Lattice parameter a and density of crystals with the bcc structure

I ran TPSS calculations in VASP for 13 crystals with the bcc structure. The table gives the resulting lattice parameter a and density for each of them.

\begin{tabular}{lrr}
\hline
crystal & a (Å) & density (g/cm³) \\
\hline
Cr & 2.817 & 7.7 \\
Pd & 3.107 & 11.8 \\
Mo & 3.153 & 10.2 \\
W & 3.175 & 19.1 \\
Au & 3.274 & 18.7 \\
Nb & 3.293 & 8.6 \\
Ta & 3.295 & 16.8 \\
Li & 3.454 & 0.6 \\
Sb & 3.762 & 7.6 \\
Sn & 3.770 & 7.4 \\
Na & 4.231 & 1.0 \\
Sr & 4.753 & 2.7 \\
K & 5.356 & 0.8 \\
\hline
\end{tabular}

- The lattice parameter a ranges from 2.817 Å for Cr up to 5.356 Å for K.
- A larger lattice parameter a tends to come with a lower density here, although the pattern is not strict.
- Compare Au with Cr: with lattice parameter a values of 3.274 Å and 2.817 Å, the lattice parameter a of Au is larger. Its density, however, is higher, at 18.7 g/cm³ against 7.7 g/cm³.
- Sr and Li do not follow the tendency either: Sr has the larger lattice parameter a (4.753 Å against 3.454 Å), yet its density is higher (2.7 g/cm³ against 0.6 g/cm³).